We calculated the volume per atom and maximum atomic spin moment of 7 crystals of space group P4/mmm that contain oxygen with vdW-DF-C09, using SIESTA, and collect the results in the table below.

```
crystal     volume per atom (Å³)  max. spin moment of an atom (μB)
BaFeCO2                     12.4                               2.0
FePbCO2                     11.6                               1.9
SrFeCO2                     11.5                               1.9
CaFeCO2                     10.9                               1.7
Ba2RuPbO6                   14.8                               1.7
La3TiAl2O9                  11.3                               0.4
TiNbPb2O6                   12.8                               0.0
```

Within this set, the maximum atomic spin moment and the volume per atom show no clear relation to each other. The mean maximum atomic spin moment is 1.9 μB among the 4 crystals that contain carbon and 0.7 μB among the remaining ones.